## Mean nearest-neighbour distance and density of crystals of space group R3 that contain oxygen

Listed here are 15 crystals of space group R3 that contain oxygen with their mean nearest-neighbour distance and density, calculated with PET-OMat-S in UPET.

| crystal | mean nearest-neighbour distance (Å) | density (g/cm³) |
|---|---|---|
| Li2Ta3NbAg2O12 | 2.0028 | 7.37 |
| Fe2SnPbO6 | 2.0522 | 7.05 |
| MgTi2MnO6 | 1.9280 | 4.13 |
| SrMnFeBiO6 | 2.0543 | 6.90 |
| Li7BiO6 | 1.9495 | 4.12 |
| SrMnFeAsO6 | 1.9528 | 5.00 |
| MgCdGeSnO6 | 1.9967 | 6.17 |
| ScAlBi2O6 | 2.0362 | 7.66 |
| SrCrFeAsO6 | 1.9443 | 4.87 |
| SrMnFeSbO6 | 2.0415 | 5.68 |
| Al2FeBiO6 | 1.9585 | 6.52 |
| Ti2CdSnO6 | 1.9822 | 5.40 |
| Ti2CoNiO6 | 1.9166 | 4.91 |
| Cd2GePbO6 | 2.0315 | 7.86 |
| ScFe2RuO6 | 2.0074 | 5.33 |

The density tends to be higher in crystals whose mean nearest-neighbour distance is larger. For SrMnFeBiO6 and Cd2GePbO6 the order is not as expected. SrMnFeBiO6 has a larger mean nearest-neighbour distance (2.0543 Å against 2.0315 Å) and a lower density (6.90 g/cm³ against 7.86 g/cm³). The mean nearest-neighbour distance of Li2Ta3NbAg2O12 (2.0028 Å) is close to that of ScFe2RuO6 (2.0074 Å). The density, however, is 7.37 g/cm³ for Li2Ta3NbAg2O12 and 5.33 g/cm³ for ScFe2RuO6. Cd2GePbO6 has the highest density, at 7.86 g/cm³, and Li7BiO6 the lowest, at 4.12 g/cm³. Crystals that contain titanium (3 of them) have a mean density of 4.81 g/cm³, compared with 6.21 g/cm³ for the others.

Whether every crystal here can be made is not shown by calculations of this kind. Some of them exist only on paper.